**Density and mean nearest-neighbour distance of elemental crystals**

The following table gathers 17 elemental crystals. For each of them, the density and mean nearest-neighbour distance were obtained by calculation with rVV10 in the unnamed code.

```
crystal        density (g/cm³)  mean nearest-neighbour distance (Å)
Se (P3_121)                4.9                                 2.47
Sc (fcc)                   3.1                                 3.25
Sn (Pm-3m)                 6.5                                 3.12
Se (P4_2/mnm)              4.6                                 2.22
Sn (diamond)               5.3                                 2.90
O (P4_2/mnm)               1.5                                 1.23
Ge (diamond)               4.9                                 2.51
Te (Pm-3m)                 6.3                                 3.24
C (diamond)                3.5                                 1.55
N (C2/c)                   1.2                                 1.10
Te (P3_121)                6.0                                 2.93
C (Fmmm)                   2.2                                 1.43
Y (fcc)                    4.6                                 3.57
Sn (I4/mmm)                6.8                                 3.35
S (P4_2/mnm)               2.3                                 1.91
La (fcc)                   6.2                                 3.75
Ac (fcc)                   8.2                                 4.02
```

The mean nearest-neighbour distance spans a range from 1.10 Å for N up to 4.02 Å for Ac. As a broad tendency, the crystals with the higher density are also those with the larger mean nearest-neighbour distance, but the tendency admits exceptions. The tendency does not hold for Se (P3_121) and Sc. Here the crystal with the higher density, Se (P3_121) (4.9 g/cm³ against 3.1 g/cm³), has the smaller mean nearest-neighbour distance: 2.47 Å against 3.25 Å.